The 11 crystals of space group C2/m that contain copper in the table below are compared by their formation energy and volume per atom, which were computed with MACE at the MACE-MPA-0 level.

```
crystal    formation energy (eV/atom)  volume per atom (Å³)
NiCu                            0.028                 11.41
Ni2Cu3                          0.014                 11.52
NiCu5                           0.005                 11.82
NiCu6                           0.003                 11.85
Al4Cu                          -0.029                 15.45
Zn4Cu                          -0.039                 13.97
MgCuS2                         -0.686                 17.87
CuSnO3                         -1.262                 13.38
YCu3Bi2O6                      -1.503                 16.82
YIn2Cu3O6                      -1.662                 14.95
La2YCu3O6                      -2.483                 17.51
```

There is a tendency in the table for a higher formation energy to go together with a smaller volume per atom, even if not every crystal fits it. Al4Cu does not follow this trend, however: its formation energy is higher than that of CuSnO3 (-0.029 eV/atom against -1.262 eV/atom), yet its volume per atom, 15.45 Å³, is larger than the 13.38 Å³ of CuSnO3. The crystals MgCuS2 and YIn2Cu3O6 break the pattern as well, since MgCuS2 combines the higher formation energy of the two (-0.686 eV/atom vs. -1.662 eV/atom) with a larger volume per atom (17.87 Å³ vs. 14.95 Å³). If the table is split into the 4 crystals that contain nickel and the others, the mean volume per atom is 11.65 Å³ for the first group and 15.71 Å³ for the second.